Calculated values of the electron affinity, ionisation energy and minimum direct gap are presented for 11 films with (100) faces. The calculations were carried out with CP2K 2026.2 at the LDA level. The geometries used here were obtained from earlier relaxations with PBEsol.

| crystal | crystal structure | film | electron affinity (eV) | ionisation energy (eV) | minimum direct gap (eV) |
|---|---|---|---|---|---|
| Sc2AlN3(100) | Cmc2_1 | 5.3 Å | 2.3 | 3.19 | 0.9 |
| GaIn2As3(100) | I-4m2 | 4.2 Å | 4.0 | 5.13 | 1.1 |
| Si9C(100) | Imm2 | 3.7 Å | 4.5 | 5.30 | 1.1 |
| Al2GaAs3(100) | I-4m2 | 4.0 Å | 3.8 | 5.57 | 1.8 |
| GaInP2(100) | Pmn2_1 | 8.0 Å | 4.0 | 5.61 | 1.7 |
| Al2Ga2P3Cl3(100) | – | 10 Å, P at the surface | 4.5 | 5.68 | 1.4 |
| InAlN2(100) | Pmn2_1 | 9.9 Å | 4.5 | 5.87 | 1.3 |
| Al4GaP5(100) | Imm2 | 3.9 Å | 4.0 | 6.13 | 2.2 |
| TiGeO4(100) | Cmmm | 12.8 Å | 6.5 | 7.90 | 1.4 |
| SiGeO4(100) | Cmmm | 12.1 Å | 5.8 | 8.44 | 2.6 |
| GeO2(100) | Pbcn | 6.5 Å | 6.9 | 8.69 | 2.0 |

A higher ionisation energy is, for the most part, accompanied by a larger electron affinity. One exception is Al4GaP5(100) relative to Si9C(100). The ionisation energy is 6.13 eV for Al4GaP5(100) and 5.30 eV for Si9C(100), but the electron affinity of Al4GaP5(100), 4.0 eV, is smaller than the 4.5 eV of Si9C(100).

The tendency is broken too by Al2GaAs3(100) relative to GaIn2As3(100): despite the higher ionisation energy of Al2GaAs3(100) (5.57 eV, against 5.13 eV for GaIn2As3(100)), the electron affinity of Al2GaAs3(100) (3.8 eV) is smaller than that of GaIn2As3(100) (4.0 eV). The ionisation energy is highest for GeO2(100), at 8.69 eV, and lowest for Sc2AlN3(100), at 3.19 eV. Averaged over the 3 crystals that contain germanium, the ionisation energy is 8.34 eV. For the other crystals the mean is 5.31 eV.